For 11 crystals of two elements, the Fermi velocities were calculated with WC, using Elk, and are listed in the table. Structural relaxation was done beforehand, with PBE. The mean atomic mass in the table follows from the chemical formula alone.

```
crystal             mean Fermi velocity (×10⁵ m/s)  mean atomic mass (u)
FePd3 (Cu3Au type)                           3.005                  93.8
NiCu (I4_1/amd)                              1.938                  61.1
HfH2 (fluorite)                              2.805                  60.2
GaSb (Immm)                                 12.030                  95.7
TiRu (CsCl type)                             6.621                  74.5
TaW3 (P2/m)                                  7.549                 183.1
VH2 (fluorite)                               3.421                  17.7
HfSe2 (fluorite)                             5.376                 112.1
InAg (CsCl type)                            12.032                 111.3
Mn3Al (Fm-3m)                                1.621                  47.9
MoN (NiAs type)                              3.630                  55.0
```

In most cases, a crystal whose Fermi velocity is higher also has a higher mean atomic mass. For VH2 and NiCu, the relation is reversed. The Fermi velocity of VH2 is higher (3.421 ×10⁵ m/s against 1.938 ×10⁵ m/s), but its mean atomic mass is lower (17.7 u against 61.1 u). A further case is GaSb compared with HfSe2. Although GaSb has the higher Fermi velocity (12.030 ×10⁵ m/s versus 5.376 ×10⁵ m/s), its mean atomic mass is lower, at 95.7 u versus 112.1 u. The Fermi velocity ranges from 1.621 ×10⁵ m/s for Mn3Al to 12.032 ×10⁵ m/s for InAg.